## Calculated surface energy, mean nearest-neighbour distance and ionisation energy of films with (100) faces

What follows is a table of 8 films with (100) faces together with their surface energy, mean nearest-neighbour distance and ionisation energy. The values are not measured but calculated, using optB88-vdW as implemented in CP2K 2026.2.

```
crystal,crystal structure,film,surface energy (J/m²),mean nearest-neighbour distance (Å),ionisation energy (eV)
NaBF4(100),Cmcm,6.8 Å,0.3,1.5635,9.7
TiO2(100),I4_1/amd,7.6 Å,0.8,1.8657,7.5
HfNF(100),Pmn2_1,5.0 Å,2.2,1.9858,5.7
ZrO2(100),P4_2/nmc,3.6 Å,1.2,2.0044,6.6
HfSnO4(100),Cmmm,10.2 Å,1.2,2.0348,7.5
SrS3(100),Aea2,10.1 Å,0.5,2.3338,4.7
Sc2GeTe2Se2(100),Imm2,8.5 Å,0.4,2.6872,4.9
RbAuI3(100),C2/m,11.7 Å,0.2,2.9039,5.2
```

Of the crystals listed, NaBF4(100) has the highest ionisation energy, 9.7 eV, and SrS3(100) the lowest, at 4.7 eV. A tendency can be seen between the two properties, in that a higher ionisation energy usually comes with a smaller mean nearest-neighbour distance. The tendency does not hold everywhere. Compared with HfNF(100), HfSnO4(100) has the higher ionisation energy (7.5 eV against 5.7 eV) but a mean nearest-neighbour distance that is larger, 2.0348 Å against 1.9858 Å.